## Calculated effective hole mass and volume per atom of crystals of space group Fm-3m

For 13 crystals of space group Fm-3m I calculated the effective hole mass and volume per atom with PBE, running the calculations in VASP 6.6.1. The table lists the results. The column with the mean atomic mass comes from the formulas, not from the calculations.

```
crystal	mean atomic mass (u)	hole mass (mₑ)	volume per atom (Å³)
Rb2KScH6	26.10	1.6	19.4
Na2YAuCl6	54.46	0.8	30.1
Rb2TeCl6	56.80	2.4	32.6
Sr2ZrPbO6	56.97	1.3	15.1
Ba2ScTaO6	59.66	1.3	14.4
Ca6BiSbN2	59.92	0.1	23.5
ScPb2AsO6	63.03	0.6	12.6
K2CuBiBr6	83.01	0.4	33.7
CsTlCl3	88.73	0.6	36.4
YTl2AuCl6	90.73	0.9	30.6
K2CuBiI6	111.21	0.3	41.9
Tl3PBr6	112.35	0.1	36.1
Cs2TlBiBr6	115.86	0.2	44.2
```

Ba2ScTaO6 and Ca6BiSbN2 have nearly the same mean atomic mass (59.66 u and 59.92 u), but clearly different effective hole mass: 1.3 mₑ against 0.1 mₑ. I see a tendency for crystals with a higher mean atomic mass to have a smaller effective hole mass, with some exceptions. Compare YTl2AuCl6 with Ca6BiSbN2. With 90.73 u against 59.92 u, YTl2AuCl6 has a higher mean atomic mass, yet its effective hole mass of 0.9 mₑ is larger than the 0.1 mₑ of Ca6BiSbN2. The mean effective hole mass comes to 0.2 mₑ over the 4 crystals that contain bismuth, and to 1.1 mₑ over all others.